We calculated the mean nearest-neighbour distance and density of 14 crystals that contain nitrogen with SevenNet-l3i5, using SevenNet 0.13.0, and collected the results in the table below. The column for mean atomic mass followed from the composition alone and did not depend on the calculations.

```
crystal,structure,mean nearest-neighbour distance (Å),density (g/cm³),mean atomic mass (u)
Ge2N2O,Imm2,1.81,4.426,38
AlIn2N3,Cmc2_1,2.00,5.900,50
Al10GaInN12,C2/m,2.00,4.813,26
PdN2,I4_1/amd,2.06,5.604,45
Sc2AlGaN4,I4/mmm,2.13,4.788,30
Sc3In5N8,P222,2.13,5.510,51
HfTi4N5,Immm,2.14,7.261,44
HfVN2,Ama2,2.15,10.241,64
TiMoN2,P-6m2,2.17,6.985,43
YScGaN3,Imm2,2.21,5.577,41
TaNbN2,Imm2,2.24,11.356,75
YScIn2N4,Cm,2.31,6.627,52
Sc3InN,Pm-3m,2.42,4.886,53
Y3InN4,R-3m,2.42,6.322,55
```

Across the table, the density and the mean atomic mass mostly increased together. Against this tendency, the density of TiMoN2 (6.985 g/cm³) exceeded that of Sc3InN (4.886 g/cm³), while the mean atomic mass of TiMoN2, at 43 u, was lower than that of Sc3InN, at 53 u. Sc3InN had heavier atoms than TiMoN2 but was nevertheless less dense. The reason was the volume per atom, which was 17.93 Å³ for Sc3InN and 10.21 Å³ for TiMoN2. Density being mean atomic mass over volume per atom, the larger volume outweighed the heavier atoms. A second deviation was observed for HfTi4N5, whose density of 7.261 g/cm³ exceeded the 5.510 g/cm³ of Sc3In5N8, and whose mean atomic mass of 44 u was nonetheless lower than that of Sc3In5N8 (51 u). Although its atoms were heavier, Sc3In5N8 was the less dense of the two, because they took up more room (15.46 Å³ per atom against 10.06 Å³ for HfTi4N5). Since density is the mean atomic mass divided by the volume per atom, this accounted for the difference. Grouping the crystals showed a mean density of 5.059 g/cm³ for the 3 that contain gallium, against 6.829 g/cm³ for all others. Calculations of this kind did not establish whether all of these crystals can be made, and some exist only on paper.